Results for crystals of space group R3m: minimum direct gaps

The following 10 crystals of space group R3m were calculated with DD-RSH-CAM. The program was VASP. The table shows their minimum direct gaps. The structures used here come from an earlier relaxation with r2SCAN. Unlike the other columns, the mean atomic mass requires no calculation. The formula determines it.

| crystal | minimum direct gap (eV) | mean atomic mass (u) |
|---|---|---|
| In4AsP3 | 1.0 | 78.4 |
| InPbAsSe | 1.4 | 119.0 |
| Ga4AsP3 | 2.3 | 55.8 |
| GaInCdO4 | 3.0 | 51.6 |
| In2O3 | 3.2 | 55.5 |
| B4AsP3 | 3.7 | 26.4 |
| InGaZnO4 | 4.3 | 44.8 |
| MgZnS2 | 4.7 | 38.5 |
| ZnBeS2 | 5.1 | 34.6 |
| MgGaInO4 | 5.2 | 39.0 |

Crystals with a higher mean atomic mass tend to have a smaller minimum direct gap. The rule is not strict. Not every pair follows this. MgGaInO4 has a mean atomic mass of 39.0 u, and B4AsP3 one of 26.4 u. The minimum direct gap of MgGaInO4 is larger, however, at 5.2 eV compared with 3.7 eV. Of the crystals listed, 4 contain arsenic. Their mean minimum direct gap is 2.1 eV. The mean for the remainder is 4.2 eV.